The mean nearest-neighbour distance and surface energy of 17 films with (110) faces that contain silicon in this table come from SevenNet-0 calculations in SevenNet.

| crystal | crystal structure | film | mean nearest-neighbour distance (Å) | surface energy (J/m²) |
|---|---|---|---|---|
| WSiGe(110) | I4mm | 4.6 Å | 2.505 | 0.99 |
| CoNiSi2(110) | P4/mmm | 9.8 Å | 2.356 | 0.42 |
| MnCo2Si(110) | Heusler | 3.9 Å | 2.338 | 1.85 |
| CoRuSi2(110) | P4/mmm | 6.1 Å | 2.382 | 0.80 |
| Co3Ru2Si5(110) | P4/mmm | 4.1 Å | 2.349 | 0.97 |
| NiPdSiGe(110) | Pmm2 | 4.6 Å | 2.471 | 0.55 |
| CdCo2Si(110) | P4/mmm | 5.9 Å | 2.438 | 1.44 |
| In2Si2O7(110) | C2/m | 10.4 Å | 1.737 | 0.73 |
| CoSi2(110) | fluorite | 7.5 Å | 2.282 | 1.01 |
| BeSiN2(110) | I-42d | 8.6 Å | 1.708 | 2.23 |
| TiSiGe(110) | F222 | 6.3 Å | 2.460 | 1.14 |
| Li2SiO3(110) | Cmc2_1 | 4.7 Å | 1.704 | 0.93 |
| Zn2SiO4(110) | I-42d | 9.9 Å | 1.725 | 0.82 |
| TiMoSi2Ge2(110) | F222 | 8.4 Å | 2.538 | 1.18 |
| CoAuSi2(110) | Pmc2_1 | 9.0 Å | 2.316 | 0.73 |
| HfSiO4(110) | I4_1/amd | 7.0 Å | 1.729 | 1.23 |
| VCo2Si(110) | Heusler | 4.0 Å | 2.318 | 1.77 |

TiMoSi2Ge2(110) has the largest mean nearest-neighbour distance in the table, 2.538 Å, and Li2SiO3(110) the smallest, 1.704 Å. No clear trend links the mean nearest-neighbour distance to the surface energy in these crystals. The mean nearest-neighbour distance barely separates MnCo2Si(110) from Co3Ru2Si5(110) (2.338 Å, 2.349 Å). The surface energy does: 1.85 J/m² for MnCo2Si(110), 0.97 J/m² for Co3Ru2Si5(110).